## Results for crystals that contain oxygen: mean nearest-neighbour distance and band gap

The table lists the mean nearest-neighbour distance and band gap of 16 crystals that contain oxygen, as calculated at the r2SCAN level with the unnamed plane-wave code.

```
crystal               structure  mean nearest-neighbour distance (Å)  band gap (eV)
NiCu2O4                  I4_1/a                                1.852            0.0
BaPbO3         cubic perovskite                                2.324            0.0
Hf2NbWO8                     Cm                                1.992            0.0
Ba2ScCu3O7                 Pmmm                                2.045            0.0
Ti2AlO5                    Cmcm                                1.889            0.0
ZnCd2O3                    Imm2                                2.045            0.2
WMoO6                    P2_1/m                                1.805            0.5
CaSn2PbO6                P4/mmm                                2.182            2.4
ZrSn3O8                   I-42m                                2.013            2.6
Ba4ZrHf2TiO12            I4/mmm                                2.212            2.8
TiZn2GeO6                    R3                                1.897            3.0
HfTiZn2O6                    R3                                1.956            3.5
LaTaSiGeO8                I-4m2                                1.783            3.6
K3VO4                     I-42m                                2.066            4.2
Sr2ZrHfO6                P4/mcc                                2.186            4.4
CsPH2O4                    P2_1                                1.459            6.0
```

No systematic dependence of the mean nearest-neighbour distance on the band gap can be discerned from these data.